Here the density and volume per atom of 6 crystals of two elements are shown. Each value was calculated in VASP, with LDA as the method. Measured volumes are usually slightly larger than those from LDA, which means that the calculated densities are slightly too high.

| crystal | density (g/cm³) | volume per atom (Å³) |
|---|---|---|
| MoN2 (P4/mbm) | 8.34 | 8.23 |
| MnNi3 (Cu3Au type) | 9.32 | 10.29 |
| ZnNi (CsCl type) | 9.26 | 11.12 |
| Li2Se (antifluorite) | 3.09 | 16.65 |
| ZrAs5 (F-43m) | 6.95 | 18.54 |
| LiY (P4/mmm) | 3.34 | 23.81 |

- Of all crystals in the table, MnNi3 has the highest density, 9.32 g/cm³, while Li2Se has the lowest density, 3.09 g/cm³.
- In general, the volume per atom tends to be smaller where the density is higher. This is a tendency, not a strict rule.
- The trend does not hold everywhere. Compared with MoN2, MnNi3 has a higher density (9.32 g/cm³ against 8.34 g/cm³), but its volume per atom is larger (10.29 Å³ against 8.23 Å³).
- Density is mean atomic mass divided by volume per atom. MnNi3 has the larger volume per atom, but its mean atomic mass of 57.75 u exceeds the 41.32 u of MoN2, and this makes MnNi3 the denser crystal.